## Crystals of space group P3m1 that contain nitrogen: calculated Fermi velocity and volume per atom

Using LDA calculations run in VASP 6.6.1, the Fermi velocity and volume per atom were determined for 7 crystals of space group P3m1 that contain nitrogen. The results are shown below.

| crystal | mean Fermi velocity (×10⁵ m/s) | volume per atom (Å³) |
|---|---|---|
| HfMnN2 | 2.371 | 10.46 |
| TaNbCN | 3.796 | 10.89 |
| HfCuN2 | 2.647 | 11.19 |
| TiNbN2 | 3.071 | 12.11 |
| TaWN | 6.493 | 12.35 |
| HfNbN2 | 2.644 | 13.43 |
| ZrNbN2 | 2.703 | 13.67 |

The two ends of the range in Fermi velocity are marked by TaWN, with 6.493 ×10⁵ m/s, and by HfMnN2, with 2.371 ×10⁵ m/s. Within this set, the volume per atom of a crystal gives little indication of its Fermi velocity. The 3 crystals that contain hafnium have a mean Fermi velocity of 2.554 ×10⁵ m/s, while the mean for the remaining crystals is 4.016 ×10⁵ m/s. For TiNbN2 3.071 ×10⁵ m/s, ZrNbN2 2.703 ×10⁵ m/s, HfNbN2 2.644 ×10⁵ m/s, each step down the group of the varying element lowers the Fermi velocity.